Here 9 crystals of three elements are listed with effective electron mass and mean nearest-neighbour distance. These values were calculated in VASP 6.6.1 with r2SCAN+rVV10.

| crystal | structure | electron mass (mₑ) | mean nearest-neighbour distance (Å) |
|---|---|---|---|
| BeBrCl | Pbam | 0.56 | 2.083 |
| GeSnO2 | P4mm | 0.26 | 2.110 |
| Ge3Sn5O8 | P4mm | 0.26 | 2.139 |
| TiCoAs | half-Heusler | 2.58 | 2.407 |
| LiAlBr4 | P-4m2 | 0.30 | 2.479 |
| LiInSe2 | Pna2_1 | 0.25 | 2.547 |
| TaFeSb | half-Heusler | 0.35 | 2.557 |
| Cs2SeCl6 | Fm-3m | 0.59 | 2.684 |
| SnPbBr4 | R-3m | 0.45 | 3.013 |

The mean nearest-neighbour distance ranges from 2.083 Å for BeBrCl to 3.013 Å for SnPbBr4. In this table the effective electron mass and the mean nearest-neighbour distance show no clear relation.